Computed volume per atom and lattice parameter c for crystals of space group P4mm that contain nitrogen

This table collects the volume per atom and lattice parameter c of 6 crystals of space group P4mm that contain nitrogen. Each value was calculated in Quantum ESPRESSO with LDA.

| crystal | volume per atom (Å³) | c (Å) |
|---|---|---|
| Nb2Cr2CN | 10.89 | 7.162 |
| HfCrW2N2 | 11.42 | 7.496 |
| TiRu2MoN2 | 11.43 | 7.899 |
| HfW2MoN2 | 12.09 | 7.705 |
| HfRu2MoN2 | 12.10 | 8.247 |
| ZrRu2MoN2 | 12.25 | 8.382 |

- The table shows a tendency for the lattice parameter c to be larger in crystals whose volume per atom is larger.
- One counterexample is HfW2MoN2, whose volume per atom of 12.09 Å³ is larger than that of TiRu2MoN2 (11.43 Å³). Its lattice parameter c of 7.705 Å is nevertheless smaller than the 7.899 Å found for TiRu2MoN2.
- Of the crystals in the table, 3 contain ruthenium. Their mean volume per atom is 11.93 Å³, against 11.47 Å³ for the others.
- Of all entries, ZrRu2MoN2 shows the largest volume per atom and Nb2Cr2CN the smallest, with values of 12.25 Å³ and 10.89 Å³.
- Along TiRu2MoN2 11.43 Å³, ZrRu2MoN2 12.25 Å³, HfRu2MoN2 12.10 Å³, where only one element changes down its group, the volume per atom follows no single direction.